# Formation energy, extinction coefficient at 193 nm, refractive index at 589 nm and refractive index at 193 nm of crystals of four elements

This table contains calculated values of formation energy, extinction coefficient at 193 nm, refractive index at 589 nm and refractive index at 193 nm for 10 crystals of four elements. The calculations used r2SCAN+D3(BJ) and were carried out in VASP.

```
crystal	structure	formation energy (eV/atom)	extinction coefficient at 193 nm	refractive index at 589 nm	refractive index at 193 nm
Mg4ZnHgAs4	P3m1	-0.52	2.583	4.33	1.18
TiSn3Se7S	Pm	-0.64	2.302	3.23	2.00
Ga3SbTe4Se2	Pm	-0.29	2.007	4.15	1.47
SiSbTe2S	P1	-0.24	1.950	4.40	1.52
Si2Sb2Te3S3	P1	-0.30	1.876	4.46	1.64
Si2Sb2TeS5	P1	-0.43	1.677	4.14	1.80
Sc3SbTe4Se2	Pm	-1.24	1.436	4.37	1.42
SbAs3Te4Se2	Pm	-0.08	1.317	5.84	0.90
ZnCdC2N4	R-3m	-0.10	1.155	2.21	2.01
Bi3SbTe4Se2	Pm	-0.31	1.082	6.11	0.96
```

The highest refractive index at 193 nm in the table belongs to ZnCdC2N4 (2.01), the lowest to SbAs3Te4Se2 (0.90). Crystals with a higher refractive index at 193 nm mostly have a lower refractive index at 589 nm.

The tendency does not hold for Si2Sb2Te3S3 compared with Mg4ZnHgAs4. Although the refractive index at 193 nm of Si2Sb2Te3S3 is higher (1.64 against 1.18), its refractive index at 589 nm, 4.46, is higher than the 4.33 of Mg4ZnHgAs4. Averaged over the 4 crystals that contain sulfur, the refractive index at 193 nm is 1.74. Averaged over the rest, it is 1.32.